**Crystals of space group P31m: calculated bulk modulus, Poisson's ratio, volume per atom and shear modulus**

The bulk modulus, Poisson's ratio, volume per atom and shear modulus of 10 crystals of space group P31m were calculated with MACE-MPA-0 in MACE, and the results are collected in the following table. Calculations of this kind do not show whether all of these crystals can actually be made, and some of them exist only on paper.

```
crystal     bulk modulus (GPa)  Poisson's ratio  volume per atom (Å³)  shear modulus (GPa)
TiOsAs                   208.2             0.33                  15.3                 77.3
Pt6Si2Ge                 180.1             0.40                  15.3                 40.4
Ga6PN5                   114.6             0.24                  13.0                 70.5
MgZn3Cd2O6               106.3             0.37                  13.8                 29.7
Al6As3P2N                 86.4             0.33                  19.7                 33.7
Al3GaIn2P6                83.8             0.30                  22.6                 38.6
Si9Ge2Sn                  82.1             0.26                  22.0                 46.4
Mg3Cd3SeS5                48.5             0.36                  25.4                 14.5
In6Sb5N                   48.0             0.32                  31.4                 19.6
Mg3Cd3Se5S                43.7             0.34                  28.1                 15.5
```

The volume per atom ranges from 13.0 Å³ for Ga6PN5 up to 31.4 Å³ for In6Sb5N. If we order the crystals by bulk modulus, the volume per atom mostly decreases along the list, so a higher bulk modulus tends to come with a smaller volume per atom. One exception is TiOsAs compared with Ga6PN5. Its bulk modulus of 208.2 GPa exceeds the 114.6 GPa of Ga6PN5, while its volume per atom of 15.3 Å³ is larger than the 13.0 Å³ of Ga6PN5.